The table lists the electron affinity and minimum direct gap of 6 films that contain zinc. All values were calculated with optB86b-vdW in VASP. These calculations start from structures relaxed beforehand with r2SCAN.

```
crystal          crystal structure    film  electron affinity (eV)  minimum direct gap (eV)
ZnS(10-10)                wurtzite   9.8 Å                   3.841                     2.25
Zn5TeS4(100)                 I-4m2   7.8 Å                   3.812                     1.38
ZnHgTeSe(11-20)                R3m   8.6 Å                   4.350                     1.05
ZnHgS2(11-20)                  R3m   7.9 Å                   4.655                     1.36
BaZn2P2(100)                I4/mmm   7.9 Å                   3.591                     0.37
ZnTe(110)              zinc blende  17.1 Å                   3.814                     1.45
```

In this table, the minimum direct gap of ZnS(10-10) is the largest, at 2.25 eV. That of BaZn2P2(100) is the smallest, at 0.37 eV. Knowing the electron affinity of a crystal here says little about its minimum direct gap. ZnS(10-10) and Zn5TeS4(100) match closely in electron affinity (3.841 eV, 3.812 eV). Yet the minimum direct gap of ZnS(10-10) is 2.25 eV, while that of Zn5TeS4(100) is 1.38 eV.